The ionisation energy, electron affinity and band gap of films that contain gallium

What follows is a set of 7 films that contain gallium, with the ionisation energy, electron affinity and band gap of each worked out by calculation with revPBE+D3(BJ) in GPAW. Before any of these values were calculated, the structures were relaxed using PBE.

```
crystal         crystal structure    film  ionisation energy (eV)  electron affinity (eV)  band gap (eV)
GaAlP2(11-20)                P3m1   5.8 Å                     5.7                   4.440            1.2
Ga2AsN(11-20)                 R3m   7.3 Å                     4.8                   4.312            0.5
AlGa5P6(010)                   Cm  11.7 Å                     5.4                   4.127            1.3
GaN(10-10)               wurtzite  11.2 Å                     5.5                   3.987            1.6
GaInAsP(11-20)                R3m   8.3 Å                     5.1                   3.787            1.3
Ga3AlN4(11-20)               P3m1   8.0 Å                     5.6                   3.736            1.9
GaCuPCl(11-20)                R3m   7.7 Å                     5.1                   3.314            1.8
```

Where the electron affinity is larger, the band gap is usually smaller. The trend is not without exceptions. The electron affinity of GaAlP2(11-20) is larger than that of Ga2AsN(11-20), 4.440 eV compared with 4.312 eV, but the band gap of GaAlP2(11-20) is larger: 1.2 eV against 0.5 eV.